# Properties of crystals that contain cobalt: density of states near the Fermi level, degree of spin polarisation near the Fermi level, Fermi velocity and maximum atomic spin moment

For 13 crystals that contain cobalt, the density of states near the Fermi level, degree of spin polarisation near the Fermi level, Fermi velocity and maximum atomic spin moment were computed with SCAN using VASP, and the results are given in the table. For the relaxation of the structures, which was done first, r2SCAN was used.

```
crystal,DOS within 0.2 eV of the Fermi level (states/eV per atom),degree of spin polarisation (%),mean Fermi velocity (×10⁵ m/s),max. spin moment of an atom (μB)
CoPdPtRu (Pmmm),0.821,6.28,3.92,2.25
GaFeCo2 (Heusler),0.366,6.33,5.10,2.90
CoPdPtW (Pmmm),0.972,9.97,2.91,1.82
MnCoPdPt (Pmmm),0.525,25.17,5.23,4.02
FeCoPdPt (Pmmm),0.448,40.87,5.60,3.38
Co2ReGe (Heusler),0.436,50.02,4.36,1.71
InFeCo2 (Heusler),0.762,54.00,3.43,3.00
ZnFeCo2 (Heusler),0.927,65.20,2.93,2.84
CoNiS2 (R-3m),0.572,67.52,2.29,0.82
CoNiSe2 (R-3m),0.595,68.75,2.25,0.81
FeCo2Pb (Heusler),0.180,76.10,8.92,3.14
MnCo2Ge (Heusler),0.335,79.25,5.13,3.22
CrCo2Ge (Heusler),0.448,96.19,2.95,2.21
```

Of the crystals listed, MnCoPdPt has the largest maximum atomic spin moment, at 4.02 μB, and CoNiSe2 has the smallest, at 0.81 μB. Across the table, the Fermi velocity is usually higher where the maximum atomic spin moment is larger. Against this tendency, the Fermi velocity of ZnFeCo2 is lower than that of Co2ReGe, 2.93 ×10⁵ m/s as opposed to 4.36 ×10⁵ m/s, even though ZnFeCo2 has the larger maximum atomic spin moment of the two (2.84 μB as opposed to 1.71 μB). For the 5 crystals that contain iron, the mean maximum atomic spin moment comes to 3.05 μB, whereas the other crystals average 2.11 μB.